Here are 9 crystals of space group P3m1, each with its mean nearest-neighbour distance and formation energy as calculated by PBEsol. The calculations were run in VASP.

| crystal | mean nearest-neighbour distance (Å) | formation energy (eV/atom) |
|---|---|---|
| Sc2GaBN4 | 1.8346 | -0.9382 |
| ScGa5N6 | 1.9607 | -0.7781 |
| Ti2Nb3WN6 | 2.1345 | -1.2737 |
| HfTa2NbN4 | 2.1914 | -1.4460 |
| Si8Ge3Sn | 2.3900 | 0.0695 |
| Si3GeSn2 | 2.4754 | 0.1190 |
| Hg3Te2Se | 2.7511 | -0.1440 |
| AuSbTe2 | 2.7704 | 0.1578 |
| SiPbSb2 | 2.7795 | 0.3230 |

There is a general tendency in the table for a higher formation energy to go along with a larger mean nearest-neighbour distance. One exception is Sc2GaBN4. Its formation energy of -0.9382 eV/atom is higher than the -1.4460 eV/atom of HfTa2NbN4, but its mean nearest-neighbour distance, at 1.8346 Å, is smaller than that of HfTa2NbN4, at 2.1914 Å.

The formation energy ranges from -1.4460 eV/atom for HfTa2NbN4 up to 0.3230 eV/atom for SiPbSb2. On average, the formation energy is -1.1090 eV/atom for the 4 crystals that contain nitrogen and 0.1051 eV/atom for the remaining ones.